For 12 crystals that contain niobium, the minimum direct gap, formation energy and mean nearest-neighbour distance were calculated with PBEsol using Quantum ESPRESSO 7.5, and the results are collected in the table below. The mean atomic mass is not a result of the calculations. It follows directly from the chemical formula.

| crystal | structure | minimum direct gap (eV) | formation energy (eV/atom) | mean nearest-neighbour distance (Å) | mean atomic mass (u) |
|---|---|---|---|---|---|
| LiLaNb2O7 | I-4m2 | 1.8 | -2.9024 | 2.006 | 40.3 |
| LiNbO3 | P4/mbm | 2.1 | -2.5495 | 2.047 | 29.6 |
| Na2TaNbO6 | Amm2 | 3.8 | -2.4607 | 1.949 | 41.6 |
| Sr2NbBiO6 | Pmm2 | 2.0 | -2.4136 | 2.081 | 57.3 |
| NbGaO4 | C2/m | 3.8 | -2.4048 | 1.884 | 37.8 |
| Ca2NbBiO6 | Pmm2 | 1.9 | -2.3791 | 2.042 | 47.8 |
| NbAlPb2O6 | P4/mmm | 0.8 | -2.2197 | 2.082 | 63.0 |
| NbInO4 | P-4m2 | 2.4 | -2.2021 | 2.015 | 45.3 |
| NbGaPb2O6 | Amm2 | 2.0 | -1.9139 | 2.040 | 67.3 |
| TaNbS5 | P2/m | 0.5 | -0.6476 | 2.291 | 62.0 |
| NbRuP | half-Heusler | 1.4 | -0.6009 | 2.506 | 75.0 |
| NbRhSn | half-Heusler | 0.9 | -0.5060 | 2.655 | 104.8 |

The 9 crystals that contain oxygen have a mean minimum direct gap of 2.3 eV, compared with 0.9 eV for the others. There is a general tendency for the minimum direct gap to fall as the mean nearest-neighbour distance rises: a larger mean nearest-neighbour distance mostly goes with a smaller minimum direct gap. LiNbO3 and LiLaNb2O7 go against this tendency. The mean nearest-neighbour distance is larger for LiNbO3 (2.047 Å) than for LiLaNb2O7 (2.006 Å), whereas the minimum direct gap of LiNbO3, 2.1 eV, is larger than that of LiLaNb2O7, 1.8 eV.